Using SIESTA with LDA, we computed the density of states near the Fermi level and work function of 16 sheets that contain sulfur. The results are listed in the table. The crystal structures used here had been relaxed beforehand with PBE+D3(BJ).

| crystal | form | DOS within 0.2 eV of the Fermi level (states/eV per atom) | work function (eV) |
|---|---|---|---|
| Ti2Sn2SeS7 | 2 layers | 0.19 | 6.37 |
| NbS2 | 2 layers | 0.85 | 6.32 |
| TaS2 | turned 180°, S over S | 0.76 | 6.27 |
| ZrSnSe2S2 | 3 layers | 0.21 | 6.25 |
| NbMo2S6 | 2 layers | 0.43 | 6.19 |
| Zr2Sn2Se7S | 2 layers | 0.23 | 6.10 |
| Ta4MoS10 | single layer | 0.51 | 6.08 |
| HfSnSe2S2 | single layer | 0.17 | 6.00 |
| NbW3S8 | single layer | 0.30 | 5.96 |
| TaWSe2S2 | single layer | 0.58 | 5.95 |
| Nb2PdS6 | 2 layers | 0.17 | 5.71 |
| Ta2PdS6 | 2 layers | 0.16 | 5.68 |
| ZrTaS4 | 2 layers | 0.37 | 5.42 |
| WMoTe2S2 | 2 layers | 0.35 | 5.14 |
| HfTeS | 3 layers | 0.23 | 5.05 |
| ReMoS4 | 5 layers | 0.45 | 4.72 |

- Ti2Sn2SeS7 had the largest work function of all the crystals, 6.37 eV, whereas the work function of ReMoS4 was the smallest, 4.72 eV.
- Within this set of crystals, density of states near the Fermi level and work function showed no clear connection.
- Splitting the table into the 4 crystals that contain tin and the rest gave a mean work function of 6.18 eV for the first group and 5.71 eV for the second.